Calculated electron affinity, ionisation energy and minimum direct gap of films with (110) faces

The table lists the electron affinity, ionisation energy and minimum direct gap of 8 films with (110) faces, calculated with r2SCAN+rVV10 in VASP 6.6.1. Before these calculations, all structures had been relaxed with PBEsol.

```
crystal	crystal structure	film	electron affinity (eV)	ionisation energy (eV)	minimum direct gap (eV)
SnSe2(110)	I-42d	10.2 Å	4.760	6.18	1.42
RbH(110)	rock salt	8.4 Å	0.595	3.31	3.13
Hg2TeSe(110)	Pmc2_1	3.9 Å	4.156	5.29	1.13
AlSb(110)	–	13 Å, Sb at the surface	4.259	5.08	1.46
ScPO4(110)	I4_1/amd	9.3 Å	3.422	8.24	4.86
Pb4Se3S(110)	P4/mmm	6.0 Å	2.849	4.49	1.64
MgO(110)	rock salt	17.9 Å	2.230	4.87	2.64
BaPbTe2(110)	–	10 Å, Pb at the surface	4.523	5.52	1.08
```

The ionisation energy mostly follows the electron affinity. A crystal whose electron affinity is larger usually also has a higher ionisation energy. The tendency does not hold for AlSb(110) and ScPO4(110). With an electron affinity of 4.259 eV against 3.422 eV, AlSb(110) still has an ionisation energy of 5.08 eV, which is lower than the 8.24 eV of ScPO4(110). The highest ionisation energy in the table belongs to ScPO4(110) (8.24 eV), the lowest to RbH(110) (3.31 eV).